Computed density and volume per atom in crystals that contain scandium

Calculations with LDA, performed in the unnamed plane-wave code, provide the density and volume per atom of the 9 crystals that contain scandium gathered in the following table. The mean atomic mass listed in the table follows from the formula alone and was not computed.

```
crystal  structure  density (g/cm³)  mean atomic mass (u)  volume per atom (Å³)
ScAl     CsCl type            3.300                    36                 18.10
ScAl3N4     P6_3mc            3.427                    23                 11.02
ScAl3N4         P1            3.455                    23                 10.93
YSc        WC type            4.248                    67                 26.17
ScGa          Cmcm            5.095                    57                 18.69
LaSc     NiAs type            5.726                    92                 26.66
ScGa7N8       Fmm2            6.073                    40                 11.02
ScCo     CsCl type            6.188                    52                 13.94
ScIr     CsCl type           12.457                   119                 15.81
```

The largest volume per atom in the table belongs to LaSc (26.66 Å³), and the smallest to ScAl3N4 (P1) (10.93 Å³). On the whole, the mean atomic mass is higher where the volume per atom is larger, although the trend is not strict.

An example of an exception is provided by ScAl and ScCo. The volume per atom is larger for ScAl (18.10 Å³) than for ScCo (13.94 Å³), but the mean atomic mass is lower for ScAl, at 36 u against 52 u. The mean volume per atom is 10.99 Å³ among the 3 crystals that contain nitrogen and 19.89 Å³ among the remaining ones.